The table below lists the band gaps of 9 crystals that contain phosphorus, as calculated with GLLB-SC in GPAW 26.7.0. The crystal structures had been relaxed beforehand with PBE. The mean atomic mass given in the table is not a result of the calculations but follows directly from the formula.

```
crystal,structure,mean atomic mass (u),band gap (eV)
GaB2P3,Cmc2_1,30.7,0.573
ZnSnAsP,I2_12_12_1,72.5,0.601
GaInAsP,Cm,72.6,0.706
AlBP2,R3m,24.9,1.184
Al2SbP,R3m,51.7,1.240
GaInP2,Pca2_1,61.6,1.877
AlGa3P4,P-43m,45.0,2.633
Al2InP3,Cmc2_1,43.6,2.983
PIF4,P4/nmm,39.0,4.591
```

No clear relation between the mean atomic mass and the band gap is evident in this table. The band gap is largest for PIF4, at 4.591 eV, and smallest for GaB2P3, at 0.573 eV.